The table below lists the Fermi velocities of 15 crystals that contain nickel, calculated with PBEsol in FLEUR. These calculations start from structures relaxed with LDA. The mean atomic mass follows from the formula alone and is not computed.

| crystal | structure | mean Fermi velocity (×10⁵ m/s) | mean atomic mass (u) |
|---|---|---|---|
| CoNiSiGe | P4mm | 3.53 | 54.59 |
| Ni2CuRh | Cmmm | 2.40 | 70.96 |
| NiCu | R-3m | 3.61 | 61.12 |
| NiCu | P4/mmm | 2.95 | 61.12 |
| MnGa2Ni | Heusler | 3.66 | 63.27 |
| NbNiSi | half-Heusler | 3.24 | 59.89 |
| Al2NiRu | P4/mmm | 5.43 | 53.43 |
| CoNiSiSn | P4mm | 3.47 | 66.11 |
| TaNiSi | half-Heusler | 3.95 | 89.24 |
| CoNiP2 | P4/mmm | 3.98 | 44.89 |
| ErNiSb | half-Heusler | 0.36 | 115.90 |
| VNi2 | Immm | 3.65 | 56.11 |
| CoNiCuPt | Pmmm | 2.58 | 94.06 |
| FeNi2Pt | Pmmm | 2.72 | 92.08 |
| NiRu | C2/m | 3.38 | 79.88 |

A higher mean atomic mass mostly goes with a lower Fermi velocity in this table. An exception: TaNiSi has a higher mean atomic mass than NbNiSi (89.24 u and 59.89 u), but the Fermi velocity of TaNiSi, 3.95 ×10⁵ m/s, is higher than that of NbNiSi, 3.24 ×10⁵ m/s. At one end of the Fermi velocity range stands Al2NiRu with 5.43 ×10⁵ m/s. At the other end stands ErNiSb with 0.36 ×10⁵ m/s.